## Worked example: band gap, lattice parameter c and mean nearest-neighbour distance of crystals with the wurtzite structure

Here 11 crystals with the wurtzite structure are set out with their band gap, lattice parameter c and mean nearest-neighbour distance. None of these figures is measured: each was computed with optB88-vdW in CP2K.

| crystal | band gap (eV) | c (Å) | mean nearest-neighbour distance (Å) |
|---|---|---|---|
| CuH | 0.5 | 4.644 | 1.751 |
| CdSe | 0.4 | 7.187 | 2.689 |
| SnC | 1.2 | 5.931 | 2.215 |
| BP | 1.3 | 5.320 | 1.967 |
| AlSb | 1.1 | 7.245 | 2.694 |
| InN | 0.0 | 5.819 | 2.193 |
| HgSe | 0.0 | 7.295 | 2.725 |
| GaN | 1.6 | 5.262 | 1.974 |
| SiC | 2.6 | 5.076 | 1.892 |
| GaP | 1.2 | 6.418 | 2.388 |
| AlN | 4.3 | 5.004 | 1.895 |

As a general tendency, where the mean nearest-neighbour distance is larger, the lattice parameter c is larger too. Compare GaN with BP. The mean nearest-neighbour distance of GaN is larger (1.974 Å against 1.967 Å), while its lattice parameter c is smaller (5.262 Å against 5.320 Å). Looking down the mean nearest-neighbour distance column, the values run from 1.751 Å for CuH up to 2.725 Å for HgSe. Down one group of the periodic table the mean nearest-neighbour distance rises at every step: AlN 1.895 Å, GaN 1.974 Å, InN 2.193 Å.